Each row is one of 9 crystals that contain tin, and the columns give the minimum direct gap and formation energy. The numbers are calculated, using PBEsol+D3(BJ) as implemented in VASP 6.6.1.

\begin{tabular}{lrr}
\hline
crystal & minimum direct gap (eV) & formation energy (eV/atom) \\
\hline
SnS2 (CdI2 type) & 1.64 & -0.6081 \\
Mg3ZnSn2O8 (R-3m) & 1.25 & -2.2186 \\
SnO2 (R32) & 2.17 & -1.3135 \\
SrSnO3 (I4/mcm) & 2.04 & -2.4888 \\
SnC (zinc blende) & 0.83 & 0.7085 \\
SnC (wurtzite) & 1.03 & 0.7036 \\
SrSnO3 (Pnma) & 2.22 & -2.4995 \\
SrSnO3 (cubic perovskite) & 2.40 & -2.4465 \\
SrSnO3 (Imma) & 2.10 & -2.4933 \\
\hline
\end{tabular}

The minimum direct gap spans from 0.83 eV for SnC (zinc blende) up to 2.40 eV for SrSnO3 (cubic perovskite). As a rough pattern, crystals with a higher formation energy tend to have a smaller minimum direct gap, though not every pair follows it. SnO2 and SrSnO3 (I4/mcm) go against the trend. SnO2 has the higher formation energy of the two (-1.3135 eV/atom versus -2.4888 eV/atom), but its minimum direct gap of 2.17 eV is larger than the 2.04 eV we get for SrSnO3 (I4/mcm). Look also at SrSnO3 (cubic perovskite) and SrSnO3 (Imma). Here SrSnO3 (cubic perovskite) has the higher formation energy, -2.4465 eV/atom against -2.4933 eV/atom, while its minimum direct gap, at 2.40 eV, is larger than that of SrSnO3 (Imma), which is 2.10 eV. A quick split helps here: the 6 crystals that contain oxygen come to 2.03 eV in mean minimum direct gap, the others to 1.17 eV.